This section records the density, minimum optical phonon frequency and estimated Vickers hardness calculated for 7 crystals that contain silicon. All values came from PET-MAD-S 1.6 calculations carried out in UPET.

```
crystal,density (g/cm³),min. optical phonon at Γ (cm⁻¹),estimated Vickers hardness (GPa)
SiGe5N8 (I-4),5.462,157.83,18
Si4GeC (Imm2),3.268,124.76,10
Si2Ge3Sn (Cc),4.615,60.80,6
Si4GeSn (P3m1),3.681,59.73,6
SiGeSn2 (R3m),4.981,47.10,4
Si11Sn5 (Pm),3.854,32.22,6
Si4Ge7Sn3 (R3m),4.737,30.30,5
```

The minimum optical phonon frequency ranged from 30.30 cm⁻¹ for Si4Ge7Sn3 to 157.83 cm⁻¹ for SiGe5N8. Crystals with a higher estimated Vickers hardness tended to have a higher minimum optical phonon frequency as well. Compared with SiGeSn2, Si11Sn5 had a higher estimated Vickers hardness, 6 GPa against 4 GPa, and yet a lower minimum optical phonon frequency, 32.22 cm⁻¹ against 47.10 cm⁻¹, contrary to the tendency.